The table below lists the elastic constant C11, lattice parameter a and longitudinal speed of sound of 12 crystals with the spinel structure, all of which were calculated with PBEsol in VASP.

```
crystal   C11 (GPa)   a (Å)  longitudinal speed of sound (km/s)
MgTi2O4       243.5   8.431                                 8.0
Li2CdCl4       39.8  10.567                                 4.0
Hf2SiN4       444.4   8.606                                 7.0
Mg2SiSe4       94.4  10.715                                 4.9
SiSn2O4       182.8   9.161                                 5.4
HfZn2O4       208.4   8.648                                 5.5
In2NiS4        93.5  10.372                                 4.6
Y2ZnS4        105.2  10.866                                 5.4
Zn2SnO4       201.2   8.651                                 6.0
Rb2MoO4        76.2  10.264                                 4.0
ZnIn2O4       212.5   8.934                                 5.9
Zr2SiN4       415.3   8.684                                 8.7
```

As a rule, though not without exceptions, the crystals with a higher elastic constant C11 are also those with a higher longitudinal speed of sound. Not all crystals follow the trend, as Hf2SiN4 and MgTi2O4 show. The elastic constant C11 is higher for Hf2SiN4 (444.4 GPa versus 243.5 GPa), but the longitudinal speed of sound of Hf2SiN4, 7.0 km/s, is lower than that of MgTi2O4, 8.0 km/s.